**Band gaps for a set of crystals that contain phosphorus**

r2SCAN calculations in the unnamed plane-wave code gave the band gaps listed here for 9 crystals that contain phosphorus. The crystal structures were relaxed beforehand with PBE. The column of mean atomic mass is taken from the formula alone.

| crystal | structure | band gap (eV) | mean atomic mass (u) |
|---|---|---|---|
| Li3PSe2S2 | P-42_1m | 2.33 | 34 |
| Al2AsP | Cm | 1.81 | 40 |
| Ga5AsP4 | R3m | 1.57 | 55 |
| Ga3As2P | Imm2 | 1.06 | 65 |
| Ga7As6P | R3m | 0.78 | 69 |
| Mn3Ni3SbP2 | P-6 | 0.00 | 58 |
| NbCrW2AsP | Pm | 0.00 | 103 |
| Mn3Ni3AsP2 | P-6 | 0.00 | 53 |
| GdYP2 | R-3m | 0.00 | 77 |

Crystals with a larger band gap mostly have a lower mean atomic mass. Ga3As2P goes against this: its band gap is larger than that of Mn3Ni3AsP2 (1.06 eV against 0.00 eV), yet its mean atomic mass is higher (65 u against 53 u).